## Computed maximum atomic spin moment and maximum gap near the Fermi level for a set of point defects in crystals that contain nitrogen

This entry collects maximum atomic spin moment and maximum gap near the Fermi level for 6 point defects in crystals that contain nitrogen. The values come from PBE+D3(BJ) calculations carried out in VASP 6.6.1. The geometries come from an earlier relaxation with r2SCAN.

```
crystal	crystal structure	defect	max. spin moment of an atom (μB)	max. gap near the Fermi level (eV)
Si3N4	P6_3/m	N vacancy (site 2 of 2), cell of 41 atoms	0.103	2.44
Si5GeN8	I-4	20% In	0.116	2.24
Si3Ge3N8	Pm	C-doped, cell of 28 atoms	0.357	2.19
Ge2SiN4	I-42d	Si vacancy, cell of 27 atoms	0.497	1.67
NaNO2	Imm2	O vacancy, cell of 31 atoms	0.854	1.66
Ga3InN4	P6_3mc	Ga interstitial, cell of 49 atoms	0.148	1.09
```

On the whole, the maximum gap near the Fermi level tends to be smaller where the maximum atomic spin moment is larger. The Si vacancy in Ge2SiN4 and the Ga interstitial in Ga3InN4 run against this trend. The maximum atomic spin moment of the Si vacancy in Ge2SiN4 is larger (0.497 μB versus 0.148 μB), while its maximum gap near the Fermi level is larger (1.67 eV versus 1.09 eV). The maximum atomic spin moment ranges from 0.103 μB for the N vacancy in Si3N4 to 0.854 μB for the O vacancy in NaNO2.